Computed defect formation energy and maximum gap near the Fermi level, point defects in crystals that contain nitrogen

Below are defect formation energy and maximum gap near the Fermi level of 8 point defects in crystals that contain nitrogen. All values come from PBEsol calculations run in Quantum ESPRESSO 7.5.

| crystal | crystal structure | defect | defect formation energy (eV) | max. gap near the Fermi level (eV) |
|---|---|---|---|---|
| Si3Ge3N8 | R3 | N vacancy (next to 3 Ge), cell of 27 atoms | 2.7 | 1.556 |
| MgGeN2 | P3m1 | Ge-on-Mg antisite, cell of 36 atoms | 2.0 | 0.251 |
| AlGaIn2N4 | I-4 | In-on-Ga antisite, cell of 32 atoms | 1.4 | 0.879 |
| ScAlInN3 | P3m1 | Sc-on-Al antisite (site 2 of 2), cell of 36 atoms | −1.2 | 1.050 |
| Ga2InN3 | P3m1 | Ga-on-N antisite (site 1 of 6), cell of 36 atoms | 5.5 | 0.507 |
| Zr3Si3N8 | R3 | N vacancy (next to 3 Si), cell of 27 atoms | 4.6 | 1.139 |
| Al5InN6 | P2/m | N vacancy (site 3 of 4), cell of 23 atoms | 4.2 | 1.927 |
| AlGaInN3 | P3m1 | N interstitial, cell of 25 atoms | 3.0 | 0.339 |

Knowing the maximum gap near the Fermi level of a crystal here says little about its defect formation energy. Crystals that contain gallium, 3 in all, show a mean maximum gap near the Fermi level of 0.575 eV. For the others the mean is 1.185 eV. The maximum gap near the Fermi level spans 0.251 eV (the Ge-on-Mg antisite in MgGeN2) to 1.927 eV (the N vacancy in Al5InN6).

All defects are taken as neutral. Energies refer to exchange of atoms with the pure elements.